Crystals of three elements: calculated elastic constant C13, mean nearest-neighbour distance, elastic constant C12 and minimum optical phonon frequency

Using UPET 0.3.1 with PET-OMAD-S, I calculated the elastic constant C13, mean nearest-neighbour distance, elastic constant C12 and minimum optical phonon frequency of 18 crystals of three elements, as listed below.

| crystal | structure | C13 (GPa) | mean nearest-neighbour distance (Å) | C12 (GPa) | min. optical phonon at Γ (cm⁻¹) |
|---|---|---|---|---|---|
| Ir6Si2Ge | P-6 | 185.10 | 2.402 | 290.08 | -70.1 |
| VPO4 | I4_1/a | 136.05 | 1.659 | 141.48 | 76.1 |
| ZnGa2Pt | P-3m1 | 64.90 | 2.540 | 78.72 | 84.0 |
| ScNbTe2 | P-3m1 | 83.24 | 2.835 | 48.91 | 130.4 |
| Nb4CN3 | P4/mmm | 140.65 | 2.182 | 285.98 | -206.1 |
| MgHgSe2 | R3m | 34.25 | 2.595 | 40.31 | 27.8 |
| CuPtSb2 | P-3m1 | 72.94 | 2.672 | 77.47 | 72.0 |
| Ta3MoS6 | R3 | 117.40 | 2.423 | 93.34 | 106.6 |
| SiSnS4 | I-4 | 19.16 | 2.180 | 0.50 | 85.5 |
| Ba3Mo2O7 | I4/mmm | 87.29 | 2.194 | 92.27 | 74.3 |
| Na2HCl | P4/mbm | -1.53 | 2.493 | 4.00 | -85.7 |
| CdPb4Te5 | I4/m | 7.32 | 3.090 | 30.07 | -32.6 |
| SrGa2Ag3 | P6/mmm | 52.36 | 2.790 | 43.65 | 61.4 |
| GaCN2 | P6_3/mmc | 34.48 | 1.485 | 18.75 | 76.2 |
| AlGa2Sb3 | I-4m2 | 36.28 | 2.650 | 18.59 | 54.1 |
| ZrTaGe2 | R-3m | 117.86 | 2.628 | 84.50 | 120.2 |
| TiMoC | I-4m2 | 124.17 | 2.039 | 126.98 | 151.6 |
| Sc3GaN4 | I4/mmm | 122.30 | 2.188 | 94.85 | 110.1 |

Plotting the elastic constant C13 against the minimum optical phonon frequency for these crystals gave no clear pattern. Of all the crystals in the table, TiMoC came out with the highest minimum optical phonon frequency, 151.6 cm⁻¹, while Nb4CN3 came out with the lowest minimum optical phonon frequency, -206.1 cm⁻¹. A close pair in minimum optical phonon frequency was VPO4 and GaCN2, at 76.1 cm⁻¹ and 76.2 cm⁻¹. Their elastic constant C13 was not close at all: 136.05 GPa and 34.48 GPa.

The table of phonon frequencies used negative values to mark imaginary frequencies. A structure with one of these was not stable as it stood.